Using FLEUR at the PW91 level, we have calculated the Fermi velocities of 11 crystals of three elements. The results are collected in the table below. The geometries used here were obtained from earlier relaxations with PBEsol. The mean atomic mass requires no calculation, as it is fixed by the chemical formula.

\begin{tabular}{lrrr}
\hline
crystal & structure & mean atomic mass (u) & mean Fermi velocity (×10⁵ m/s) \\
\hline
Co2SO & P-6m2 & 41.5 & 1.92 \\
TaGa2Ni & I4/mmm & 94.8 & 2.29 \\
TiAl2Ag & P3m1 & 52.4 & 2.37 \\
TiNbRu2 & Heusler & 85.7 & 3.39 \\
TiTaRu2 & Heusler & 107.7 & 3.53 \\
Co2RhRu & P3m1 & 80.5 & 3.66 \\
AlRh2Ir & P4/mmm & 106.3 & 3.72 \\
WSiGe & I4mm & 94.9 & 4.98 \\
Al2RhRu & P4/mmm & 64.5 & 5.94 \\
CaCuO2 & P4/mmm & 33.9 & 6.73 \\
CaCuSe2 & P4/mmm & 65.4 & 7.00 \\
\hline
\end{tabular}

The highest Fermi velocity in the table belongs to CaCuSe2 (7.00 ×10⁵ m/s), and the lowest to Co2SO (1.92 ×10⁵ m/s). The mean atomic mass and the Fermi velocity do not appear to be related in any systematic way here. Comparing TaGa2Ni with WSiGe, the mean atomic mass is almost unchanged (94.8 u and 94.9 u), yet the Fermi velocity separates them clearly, with 2.29 ×10⁵ m/s and 4.98 ×10⁵ m/s.